### Table of volume per atom and band gap for crystals of space group R-3

I used VASP with r2SCAN+rVV10 to calculate the volume per atom and band gap of 7 crystals of space group R-3. The table collects the results. I did not calculate the mean atomic mass. It follows directly from the formula of each crystal.

```
crystal    mean atomic mass (u)  volume per atom (Å³)  band gap (eV)
CrSiTe3                    92.6                 28.02           0.59
CrSiSe3                    63.4                 22.06           1.13
ReCl6                      57.0                 23.55           0.00
La2AlGaO6                  47.1                 11.26           4.73
TiCl3                      38.6                 22.42           0.00
CrSiS3                     35.3                 18.88           1.21
CaTiO3                     27.2                 12.07           4.07
```

The band gap and the volume per atom tend to move in opposite directions, with some exceptions. I note CrSiTe3 and TiCl3 as one departure from the rule. The band gap of CrSiTe3 (0.59 eV) is larger than that of TiCl3 (0.00 eV), and still its volume per atom, 28.02 Å³, is larger than 22.42 Å³.

The volume per atom of CrSiTe3, 28.02 Å³, is the largest in the table, and that of La2AlGaO6, 11.26 Å³, is the smallest. The volume per atom grows steadily as the changing element moves down its group (CrSiS3 18.88 Å³, CrSiSe3 22.06 Å³, CrSiTe3 28.02 Å³). Averaged over the 3 crystals that contain chromium, the volume per atom is 22.99 Å³. For the rest it is 17.32 Å³.